For 13 crystals of space group Cmmm that contain germanium, the density and mean nearest-neighbour distance were calculated with PBEsol using GPAW, and the results are collected in the following table.

```
crystal,density (g/cm³),mean nearest-neighbour distance (Å)
CaMgScGe2,4.0,2.74
TiGeO4,5.1,1.92
Ti2GeO,5.4,2.15
Ba3Ge4,5.5,2.91
ZrGeO4,5.7,1.94
CaMgHfGe2,6.3,2.71
TiVGe2,6.8,2.54
Tl6SiGeF14,7.2,2.15
HfGeO4,7.9,1.94
GePbO4,8.1,1.95
WGeO4,8.6,1.91
WSiGe,11.1,2.63
TaGe,11.2,2.60
```

For the crystals listed, the density and the mean nearest-neighbour distance appear to vary independently of each other.